Table of volume per atom and formation energy for crystals that contain nickel

Below are the volume per atom and formation energy of 10 crystals that contain nickel. The values come from PBEsol calculations done in GPAW, not from measurement.

| crystal | volume per atom (Å³) | formation energy (eV/atom) |
|---|---|---|
| Be2CoNi (Heusler) | 8.6 | -0.4289 |
| CoNi2Mo (F-43m) | 11.5 | 0.0735 |
| NiPd (P4/mmm) | 12.7 | 0.0410 |
| Co2NiSi6 (P-3m1) | 12.7 | -0.5567 |
| Co2Ni2As3P (Pmm2) | 13.2 | -0.3608 |
| Ti2NiSi (I-4m2) | 13.6 | -0.5305 |
| Co2NiPdGe4 (Pm) | 13.6 | -0.3745 |
| NiPdGe2 (Pmn2_1) | 14.6 | -0.4085 |
| NiRuMo6 (Pm-3) | 14.6 | 0.0455 |
| NiPdSn2 (Pmn2_1) | 17.7 | -0.3907 |

At the top of the range in volume per atom sits NiPdSn2 with 17.7 Å³, and at the bottom Be2CoNi with 8.6 Å³. No clear tendency links the volume per atom to the formation energy in this table. For the 5 entries that contain cobalt, the volume per atom averages 11.9 Å³. The remaining entries average 14.6 Å³.